This table covers 12 point defects in crystals that contain titanium. The density of states near the Fermi level, change in volume per atom and distance to the site's neighbours shown for each were calculated with PBEsol, with the unnamed plane-wave code as the code.

| crystal | crystal structure | defect | DOS within 0.4 eV of the Fermi level (states/eV per atom) | change in volume (%) | mean distance to neighbours (Å) |
|---|---|---|---|---|---|
| Ti | hcp | Ni-doped, cell of 36 atoms | 1.30 | -1.3 | 2.810 |
| TiW | Cmmm | Mn-doped, cell of 32 atoms | 1.16 | -1.0 | 2.636 |
| Ti2Pd | I4/mmm | 5.56% Pt | 0.76 | 0.0 | 2.708 |
| TiVSiGe | Pm | Zn-doped, −0.8% biaxial strain in the (010) plane, cell of 24 atoms | 0.69 | 0.2 | 2.719 |
| Ti6AlInC2 | P4/mmm | Zn-doped, cell of 40 atoms | 0.65 | -0.2 | 2.902 |
| TiPt3 | P6_3/mmc | V-doped, cell of 32 atoms | 0.64 | -0.3 | 2.751 |
| Ti2N | I4_1/amd | B-doped, cell of 30 atoms | 0.51 | 1.4 | 2.116 |
| TiV3Al2C2 | P3m1 | Cd-doped, cell of 32 atoms | 0.50 | 1.3 | 2.853 |
| HfTiIr2Si4 | Pm | Pt-doped, cell of 32 atoms | 0.49 | 0.5 | 2.669 |
| Na2TiCuS4 | P-6m2 | 25% Cl | 0.37 | 1.9 | 2.343 |
| HfTi2CN2 | I4/mmm | B-doped, cell of 30 atoms | 0.32 | 1.1 | 2.196 |
| TiNbSi4 | F222 | 4.17% Zn | 0.28 | 0.5 | 2.825 |

There is a tendency for a higher density of states near the Fermi level to come with a smaller change in volume per atom, with some exceptions. One exception is B-doped Ti2N compared with TiNbSi4 with 4.17% Zn: B-doped Ti2N has the higher density of states near the Fermi level of the two (0.51 states/eV per atom against 0.28 states/eV per atom), yet its change in volume per atom is larger (1.4 % against 0.5 %). For the density of states near the Fermi level, the range runs from 0.28 states/eV per atom for TiNbSi4 with 4.17% Zn up to 1.30 states/eV per atom for Ni-doped Ti.